## Calculated defect formation energy and gap between filled and empty levels for sulfur vacancies

We calculate the defect formation energy and gap between filled and empty levels of 7 sulfur vacancies with PBEsol, using Quantum ESPRESSO, and collect the results below.

```json
[
  {"crystal": "AlTlSeS", "crystal structure": "R3m", "defect": "S vacancy, cell of 27 atoms", "defect formation energy (eV)": 2.4, "gap between filled and empty levels (eV)": 0.000},
  {"crystal": "HfS2", "crystal structure": "–", "defect": "S vacancy, sheet, cell of 35 atoms", "defect formation energy (eV)": -0.3, "gap between filled and empty levels (eV)": 0.000},
  {"crystal": "Zr2SN2", "crystal structure": "P6_3/mmc", "defect": "S vacancy, cell of 29 atoms", "defect formation energy (eV)": 3.7, "gap between filled and empty levels (eV)": 0.000},
  {"crystal": "Sr2MgB2S6", "crystal structure": "C2/m", "defect": "S vacancy (3-fold site), cell of 32 atoms", "defect formation energy (eV)": 3.5, "gap between filled and empty levels (eV)": 0.494},
  {"crystal": "Cd4SeS3", "crystal structure": "P3m1", "defect": "S vacancy (site 3 of 3), cell of 31 atoms", "defect formation energy (eV)": 2.8, "gap between filled and empty levels (eV)": 1.083},
  {"crystal": "Sc2AlGaS6", "crystal structure": "R3", "defect": "S vacancy (site 2 of 2), cell of 29 atoms", "defect formation energy (eV)": 2.3, "gap between filled and empty levels (eV)": 1.323},
  {"crystal": "MgZn3Se2S2", "crystal structure": "Amm2", "defect": "S vacancy, cell of 31 atoms", "defect formation energy (eV)": 3.7, "gap between filled and empty levels (eV)": 1.836}
]
```

The table shows no clear relation between the gap between filled and empty levels and the defect formation energy. Defect energies refer to neutral defects, with atoms exchanged with the pure elements.